### Table of maximum zone-centre phonon frequency without LO shift, basal-plane product of resistivity and mean free path and minimum optical phonon frequency for crystals of space group P3m1

Calculations with r2SCAN in the unnamed code gave maximum zone-centre phonon frequency without LO shift, basal-plane product of resistivity and mean free path and minimum optical phonon frequency for 17 crystals of space group P3m1. The table collects the results.

| crystal | max. phonon at Γ, no LO shift (cm⁻¹) | basal-plane product of resistivity and mean free path (×10⁻¹⁶ Ω m²) | min. optical phonon at Γ (cm⁻¹) |
|---|---|---|---|
| AgRhRu2 | 260 | 4.83 | 60.0 |
| AgRhIr2 | 218 | 5.26 | 64.0 |
| NiIrRu2 | 268 | 5.72 | 107.2 |
| AgIrRuMo | 258 | 6.25 | 62.9 |
| AgPt2Ru | 214 | 6.50 | 38.0 |
| AlCuAg2 | 300 | 9.69 | 56.6 |
| TiNbSi | 409 | 10.10 | 195.8 |
| TaWSiC | 640 | 12.13 | 134.0 |
| NbWSiC | 633 | 12.62 | 157.3 |
| TiMoSi | 430 | 13.51 | 150.4 |
| TaVSi | 429 | 13.61 | 154.8 |
| TaVGe | 296 | 15.46 | 123.0 |
| TaNbMoP3 | 410 | 17.15 | 142.7 |
| TiMoGe | 288 | 17.77 | 138.3 |
| Ta3MoC2 | 658 | 18.43 | 74.3 |
| TaVC | 652 | 24.33 | 173.5 |
| HfWC | 644 | 57.64 | 116.9 |

Where the basal-plane product of resistivity and mean free path is larger, the maximum zone-centre phonon frequency without LO shift is usually higher too. Compare TiMoGe with TaWSiC. The basal-plane product of resistivity and mean free path of TiMoGe is larger: 17.77 ×10⁻¹⁶ Ω m² against 12.13 ×10⁻¹⁶ Ω m². The maximum zone-centre phonon frequency without LO shift of TiMoGe is lower: 288 cm⁻¹ against 640 cm⁻¹. Another departure from the tendency involves AgPt2Ru and AgRhRu2. Of the two, AgPt2Ru has the larger basal-plane product of resistivity and mean free path (6.50 ×10⁻¹⁶ Ω m² versus 4.83 ×10⁻¹⁶ Ω m²). Its maximum zone-centre phonon frequency without LO shift is lower, however, with 214 cm⁻¹ versus 260 cm⁻¹ for AgRhRu2. In the table, 3 crystals contain tungsten. Their mean basal-plane product of resistivity and mean free path is 27.46 ×10⁻¹⁶ Ω m², against 12.04 ×10⁻¹⁶ Ω m² for the rest. At 57.64 ×10⁻¹⁶ Ω m², HfWC has the largest basal-plane product of resistivity and mean free path in the table. At the other end stands AgRhRu2, with 4.83 ×10⁻¹⁶ Ω m².